So what's in the table: 17 crystals that contain germanium, with Young's modulus and longitudinal speed of sound for each, worked out using MACE-MPA-0 in MACE.

```
crystal         structure  Young's modulus (GPa)  longitudinal speed of sound (km/s)
Zr3GeO8             P-43m                 218.99                                7.62
Ga2Ge              I4/mcm                  19.21                                3.25
LuScSiGeO7             P1                 157.41                                6.62
TiGe3N4O2              P1                  90.24                                4.98
CdSiGeSnO7             P1                 141.15                                6.29
TaMo2Si5Ge             Cm                 369.36                                7.41
Pt6SiGe3             C2/m                 147.17                                4.16
Co5PdSi5Ge           Pmm2                 157.95                                5.70
NiPd3Si2Ge2            Pm                 139.62                                4.97
Ba4SiGe3O12            P1                  63.81                                4.19
Mg3Ge2O7           Cmc2_1                 231.63                                7.88
NiPd2PtGe2          P-4m2                  94.35                                4.30
VGeS4              I4_1md                  69.55                                5.23
LiInGe       half-Heusler                  55.79                                3.80
Si3Ge3SnC            Amm2                  69.98                                4.80
SiGeS2O2               C2                  54.70                                4.79
Si8Ge3C5            I-4m2                 140.82                                7.38
```

The range of Young's modulus runs from 19.21 GPa for Ga2Ge up to 369.36 GPa for TaMo2Si5Ge. Roughly speaking, crystals with a higher Young's modulus tend to have a higher longitudinal speed of sound too. It doesn't hold for Pt6SiGe3 compared with VGeS4. Its Young's modulus is higher (147.17 GPa against 69.55 GPa), yet its longitudinal speed of sound, at 4.16 km/s, is lower than that of VGeS4, at 5.23 km/s.